With HSEsol in VASP 6.6.1, the band gaps were calculated for 8 crystals that contain germanium, and the table collects the results. The calculations start from structures relaxed earlier with HSE06. The column of mean atomic mass is derived from the formula rather than calculated.

| crystal | structure | band gap (eV) | mean atomic mass (u) |
|---|---|---|---|
| SiGeO4 | I-4 | 6.76 | 27.5 |
| TiGeO3 | cubic perovskite | 3.10 | 33.7 |
| GeC | P6_3mc | 2.96 | 42.3 |
| ZrGeO3 | cubic perovskite | 2.47 | 42.4 |
| ZnBeGeSnP4 | Aem2 | 1.13 | 48.7 |
| ZnBeGeSnP4 | Ama2 | 0.65 | 48.7 |
| HfGeO3 | cubic perovskite | 2.58 | 59.8 |
| Sc2GeTe4 | I-4m2 | 0.77 | 96.1 |

At the extremes of band gap stand SiGeO4 with 6.76 eV and ZnBeGeSnP4 (Ama2) with 0.65 eV. Where the band gap is larger, the mean atomic mass is mostly lower. A counterexample is HfGeO3, whose band gap of 2.58 eV is larger than the 1.13 eV of ZnBeGeSnP4 (Aem2), while its mean atomic mass, 59.8 u, is higher than the 48.7 u found for ZnBeGeSnP4 (Aem2). Along the series TiGeO3 3.10 eV, ZrGeO3 2.47 eV, HfGeO3 2.58 eV, in which one element moves down its group, the band gap does not change in one direction. Averaged over the 4 crystals that contain oxygen, the band gap is 3.73 eV, against 1.38 eV for the rest.